## Calculated values of maximum zone-centre phonon frequency without LO shift and minimum direct gap across crystals of space group P4mm

For 8 crystals of space group P4mm, we calculated the maximum zone-centre phonon frequency without LO shift and minimum direct gap with PBEsol, using Quantum ESPRESSO, and the results are collected in the table below. Unlike the other columns, the mean atomic mass comes from the formula rather than from the calculations.

```
crystal	max. phonon at Γ, no LO shift (cm⁻¹)	minimum direct gap (eV)	mean atomic mass (u)
Y2ScGaN4	727.6	0.281	44
ScAl2GaN4	741.2	0.675	28
KNbO3	584.2	2.429	36
NaNbO3	649.6	2.587	33
LiNbO3	748.8	2.619	30
CsNbO3	854.6	2.625	55
RbNbO3	849.4	2.642	45
Sr2H2BrCl	935.0	3.667	49
```

Of all the entries, Sr2H2BrCl reaches the largest minimum direct gap, 3.667 eV, whereas Y2ScGaN4 shows the smallest, 0.281 eV. There is a broad tendency for the minimum direct gap to be larger in crystals whose maximum zone-centre phonon frequency without LO shift is higher. The trend does not hold for Y2ScGaN4 and KNbO3. Although the maximum zone-centre phonon frequency without LO shift of Y2ScGaN4, 727.6 cm⁻¹, is higher than that of KNbO3, 584.2 cm⁻¹, its minimum direct gap is smaller, at 0.281 eV against 2.429 eV.